Listed below are 12 crystals that contain bismuth together with their volume per atom and density. These quantities were computed with PBE, and the calculations were run in VASP 6.6.1. Unlike the other quantities, the mean atomic mass is determined by the formula alone and was not calculated.

| crystal | structure | volume per atom (Å³) | density (g/cm³) | mean atomic mass (u) |
|---|---|---|---|---|
| IrBiO3 | P4mm | 13.34 | 11.2 | 89.84 |
| LiCuRhBi | F-43m | 16.55 | 9.6 | 95.59 |
| Tb2BiO2 | I4/mmm | 21.02 | 8.8 | 111.77 |
| Pd3BiSbSe2 | C2/m | 21.95 | 8.7 | 115.42 |
| Pb2BiPS6 | C2/m | 23.70 | 5.9 | 84.67 |
| Al2In3Bi2As3 | R3m | 30.97 | 5.6 | 104.11 |
| Sn5Bi3 | R3m | 31.64 | 8.0 | 152.56 |
| ScBiSb2Te4Se2 | Pm | 33.38 | 5.8 | 116.58 |
| AlGaBi2 | P-4m2 | 33.48 | 6.4 | 128.67 |
| CaBiI | Fmmm | 34.65 | 6.0 | 125.32 |
| PbBi2Te4 | I-4m2 | 37.22 | 7.2 | 162.22 |
| Sr4InBi | P4mm | 41.44 | 4.5 | 112.38 |

Crystals with a higher density generally have a smaller volume per atom, although the relation is not strict. One deviation concerns PbBi2Te4 and Al2In3Bi2As3. The density is higher for PbBi2Te4, at 7.2 g/cm³ against 5.6 g/cm³, but the volume per atom of PbBi2Te4, 37.22 Å³, is larger than that of Al2In3Bi2As3, 30.97 Å³. PbBi2Te4 occupies more volume per atom than Al2In3Bi2As3 and is nevertheless denser. The explanation lies in the mean atomic mass, which is 162.22 u for PbBi2Te4 and 104.11 u for Al2In3Bi2As3, since density is the ratio of mean atomic mass to volume per atom. Among the crystals in the table, IrBiO3 has the highest density, at 11.2 g/cm³, and Sr4InBi has the lowest density, at 4.5 g/cm³. It is known that PBE commonly overestimates volumes by a small margin and correspondingly underestimates densities.